# Films that contain oxygen: surface energy and mean nearest-neighbour distance

The table covers 8 films that contain oxygen. Its columns give the surface energy and mean nearest-neighbour distance, as calculated with MACE-MPA-0 in MACE 0.3.16.

| crystal | crystal structure | film | surface energy (J/m²) | mean nearest-neighbour distance (Å) |
|---|---|---|---|---|
| Ba2ZrO4(001) | I4/mmm | 6.7 Å | 0.59 | 2.3398 |
| Ca2CuO3(001) | Immm | 12.0 Å | 0.73 | 2.0834 |
| Ti2CO(11-20) | R-3m | 9.0 Å | 2.65 | 2.0664 |
| Mg3ZnO4(010) | C2/m | 4.5 Å | 1.93 | 2.0557 |
| MgSnO2(010) | P2_1/m | 7.1 Å | 0.64 | 2.0357 |
| Ti2O3(100) | Pnma | 15.8 Å | 0.74 | 2.0176 |
| NbVO4(100) | Imm2 | 4.0 Å | 0.46 | 1.8808 |
| NaScSi2O6(001) | C2/c | 5.1 Å | 1.29 | 1.7279 |

These crystals show no clear trend in the surface energy with the mean nearest-neighbour distance. The lowest surface energy is found for NbVO4(100), with 0.46 J/m². The highest is found for Ti2CO(11-20), with 2.65 J/m².